## Calculated net spin moment per atom and volume per atom for crystals of four elements

The table below lists the net spin moment per atom and volume per atom of 9 crystals of four elements. All values were calculated with PBEsol in VASP.

| crystal | net moment per atom (μB) | volume per atom (Å³) |
|---|---|---|
| KLiVF6 (F-43m) | 0.11 | 13.262 |
| Nb2VMoO6 (R3) | 0.23 | 10.681 |
| LaTi2RuO6 (Cm) | 0.30 | 11.750 |
| Li2Mn3NiO8 (R3m) | 0.50 | 9.501 |
| HfTiCr2N4 (P2/m) | 0.51 | 9.395 |
| FeCo2NiB2 (Cm) | 0.60 | 8.484 |
| MnInNiRh (Pmmm) | 1.14 | 14.226 |
| Mn3GaCo3Ge (P4mm) | 1.18 | 11.409 |
| MnCoNiPt (Imma) | 1.18 | 12.023 |

Among these crystals the volume per atom is largest for MnInNiRh and smallest for FeCo2NiB2, with values of 14.226 Å³ and 8.484 Å³. No clear connection between the net spin moment per atom and the volume per atom can be seen in these data.